Point defects in crystals that contain aluminium: maximum gap near the Fermi level, maximum shift of a host atom and defect formation energy

Using the unnamed code with r2SCAN, we computed the maximum gap near the Fermi level, maximum shift of a host atom and defect formation energy of 12 point defects in crystals that contain aluminium. The results are listed in the table.

| crystal | crystal structure | defect | max. gap near the Fermi level (eV) | max. shift of a host atom (Å) | defect formation energy (eV) |
|---|---|---|---|---|---|
| AlGaO3 | R32 | Al-on-Ga antisite, cell of 40 atoms | 5.05 | 0.06 | -3.085 |
| Al2SbAs | P3m1 | As-on-Sb antisite (site 3 of 3), cell of 48 atoms | 0.93 | 0.18 | -0.769 |
| LaYAl2O6 | Imm2 | Y-on-La antisite, cell of 60 atoms | 4.72 | 0.12 | -0.065 |
| GaAlAs2 | I-42d | Ga-on-Al antisite, cell of 40 atoms | 1.70 | 0.00 | 0.342 |
| Al5GaAs3P3 | P3m1 | Ga-on-Al antisite (site 3 of 5), cell of 48 atoms | 1.66 | 0.00 | 0.384 |
| ZnAlInSe4 | I-4 | In-on-Al antisite, cell of 35 atoms | 1.97 | 0.19 | 0.862 |
| AlGa2InO6 | Cm | H interstitial, cell of 31 atoms | 2.46 | 0.25 | 1.365 |
| AlN | wurtzite | O interstitial, cell of 49 atoms | 4.71 | 0.56 | 1.471 |
| NbAlO4 | Pbcn | Nb-on-Al antisite, cell of 48 atoms | 2.47 | 0.25 | 3.154 |
| Al2Ga4As5N | Pm | Al vacancy (next to 1 N), cell of 23 atoms | 0.20 | 0.73 | 3.732 |
| Al2Ga2GeO8 | C2/m | Ge interstitial, cell of 27 atoms | 1.55 | 1.87 | 5.254 |
| ScAl2GaN4 | Pm | Al vacancy (site 2 of 2), cell of 31 atoms | 2.37 | 0.36 | 9.069 |

The Al vacancy in ScAl2GaN4 came out with the highest defect formation energy, 9.069 eV, and the Al-on-Ga antisite in AlGaO3 with the lowest defect formation energy, -3.085 eV. Crystals with a larger maximum shift of a host atom tended to have a higher defect formation energy as well.

The trend was broken by the As-on-Sb antisite in Al2SbAs and the Ga-on-Al antisite in Al5GaAs3P3: although the maximum shift of a host atom of the As-on-Sb antisite in Al2SbAs (0.18 Å) was larger than that of the Ga-on-Al antisite in Al5GaAs3P3 (0.00 Å), its defect formation energy (-0.769 eV) was lower than that of the Ga-on-Al antisite in Al5GaAs3P3 (0.384 eV). Splitting the table into the 3 crystals that contain nitrogen and the rest gave a mean defect formation energy of 4.757 eV for the first group and 0.827 eV for the second.

The defects had no charge, and the energies assumed that atoms were exchanged with the pure elements.